Results for crystals that contain tellurium: effective hole mass and density

Below: effective hole mass and density for 11 crystals that contain tellurium, as calculated with PBEsol in GPAW 26.7.0.

| crystal | hole mass (mₑ) | density (g/cm³) |
|---|---|---|
| Cd2TeSe (P-4m2) | 0.119 | 5.8 |
| AlIn3Hg2Te8 (C2) | 0.148 | 6.3 |
| ZnGaInTe4 (I-4) | 0.181 | 5.8 |
| Zn2TeSe (Pmc2_1) | 0.231 | 5.6 |
| Ca2MgTe3 (P-3m1) | 0.331 | 4.6 |
| BeTe (wurtzite) | 0.348 | 5.1 |
| Sr2Li2TeC (Pmn2_1) | 0.450 | 4.2 |
| AlGa3TeSeS2 (P1) | 0.697 | 4.1 |
| Mg3TeSe2 (I-4m2) | 0.745 | 3.5 |
| Al3Ga5Te2Se2S4 (P1) | 0.785 | 3.9 |
| Cs2HgTeS (Pmc2_1) | 1.119 | 5.0 |

The density ranged from 3.5 g/cm³ for Mg3TeSe2 up to 6.3 g/cm³ for AlIn3Hg2Te8. In most cases, a crystal with a larger effective hole mass showed a lower density. Cs2HgTeS and AlGa3TeSeS2 were one exception. Although Cs2HgTeS had the larger effective hole mass (1.119 mₑ, against 0.697 mₑ for AlGa3TeSeS2), its density of 5.0 g/cm³ was higher than the 4.1 g/cm³ of AlGa3TeSeS2.